Here are elastic constant C13, shear modulus and mean nearest-neighbour distance for 19 crystals of space group P-4m2 that contain silicon. The calculations used MACE-MPA-0 and were carried out in MACE.

```json
[
  {"crystal": "V2CoNiSi2", "C13 (GPa)": 145.03, "shear modulus (GPa)": 71, "mean nearest-neighbour distance (Å)": 2.34},
  {"crystal": "NbSiC2", "C13 (GPa)": 117.88, "shear modulus (GPa)": 39, "mean nearest-neighbour distance (Å)": 1.94},
  {"crystal": "NbSi3C4", "C13 (GPa)": 129.81, "shear modulus (GPa)": 72, "mean nearest-neighbour distance (Å)": 1.92},
  {"crystal": "Si3Sn", "C13 (GPa)": 59.28, "shear modulus (GPa)": 32, "mean nearest-neighbour distance (Å)": 2.46},
  {"crystal": "Si3Ge", "C13 (GPa)": 59.93, "shear modulus (GPa)": 46, "mean nearest-neighbour distance (Å)": 2.38},
  {"crystal": "Si3Ge4Pb", "C13 (GPa)": 43.69, "shear modulus (GPa)": 25, "mean nearest-neighbour distance (Å)": 2.46},
  {"crystal": "WSiC2", "C13 (GPa)": 156.92, "shear modulus (GPa)": 70, "mean nearest-neighbour distance (Å)": 1.93},
  {"crystal": "TaSi3Ge4", "C13 (GPa)": 60.24, "shear modulus (GPa)": 24, "mean nearest-neighbour distance (Å)": 2.42},
  {"crystal": "La4MnFe3Si4", "C13 (GPa)": 31.39, "shear modulus (GPa)": 28, "mean nearest-neighbour distance (Å)": 2.57},
  {"crystal": "Nb2Co2SiGe", "C13 (GPa)": 146.12, "shear modulus (GPa)": 82, "mean nearest-neighbour distance (Å)": 2.47},
  {"crystal": "SiGe3", "C13 (GPa)": 55.99, "shear modulus (GPa)": 43, "mean nearest-neighbour distance (Å)": 2.43},
  {"crystal": "TaSiC2", "C13 (GPa)": 115.01, "shear modulus (GPa)": 40, "mean nearest-neighbour distance (Å)": 1.95},
  {"crystal": "SiGe2Sn", "C13 (GPa)": 45.95, "shear modulus (GPa)": 23, "mean nearest-neighbour distance (Å)": 2.49},
  {"crystal": "SiGeSn2", "C13 (GPa)": 51.07, "shear modulus (GPa)": 24, "mean nearest-neighbour distance (Å)": 2.61},
  {"crystal": "Si2GeSn", "C13 (GPa)": 55.94, "shear modulus (GPa)": 30, "mean nearest-neighbour distance (Å)": 2.48},
  {"crystal": "TiSi3C4", "C13 (GPa)": 143.08, "shear modulus (GPa)": 90, "mean nearest-neighbour distance (Å)": 1.92},
  {"crystal": "Si3Pb", "C13 (GPa)": 46.89, "shear modulus (GPa)": 22, "mean nearest-neighbour distance (Å)": 2.47},
  {"crystal": "MoSiC2", "C13 (GPa)": 111.56, "shear modulus (GPa)": 69, "mean nearest-neighbour distance (Å)": 1.92},
  {"crystal": "ZnSiP2", "C13 (GPa)": 71.23, "shear modulus (GPa)": 40, "mean nearest-neighbour distance (Å)": 2.32}
]
```

The shear moduli mostly follow the elastic constants C13. A crystal with a higher elastic constant C13 usually has a higher shear modulus. NbSiC2 and Si3Ge are one exception to this. The elastic constant C13 of NbSiC2 is higher (117.88 GPa against 59.93 GPa). Its shear modulus is lower (39 GPa against 46 GPa).

The series Si3Ge 46 GPa, Si3Sn 32 GPa, Si3Pb 22 GPa replaces one element by the next one down its group. Each step lowers the shear modulus. The mean shear modulus is 63 GPa for the 6 crystals that contain carbon. For the remaining crystals it is 38 GPa.